# Computed minimum direct gap and effective hole mass of crystals that contain tellurium

For 7 crystals that contain tellurium I calculated the minimum direct gap and effective hole mass with revPBE, running the calculations in GPAW 26.7.0. The results are in the table that follows. All structures come from an earlier relaxation with PBE. I did not calculate the mean atomic mass. It comes directly from the chemical formula.

```
crystal	structure	mean atomic mass (u)	minimum direct gap (eV)	hole mass (mₑ)
Ge2Sn2Te3S	Cm	99.69	0.51	0.127
Zn6TeSe5	P3m1	76.23	0.50	0.294
Pb6TeSe5	P3m1	147.14	0.93	0.335
B2Te5	I4/m	94.23	1.21	0.348
Mg3Zn2CdTe6	P3m1	90.14	1.18	0.363
In2Te5	I4/m	123.95	1.14	0.481
Mg6TeSe5	P3m1	55.69	1.75	0.541
```

I find the largest effective hole mass for Mg6TeSe5, 0.541 mₑ, and the smallest for Ge2Sn2Te3S, 0.127 mₑ. As a tendency, the effective hole mass and the minimum direct gap rise together in this table. Compare In2Te5 with B2Te5. Although In2Te5 has the larger effective hole mass, 0.481 mₑ against 0.348 mₑ, its minimum direct gap of 1.14 eV is smaller than that of B2Te5, 1.21 eV.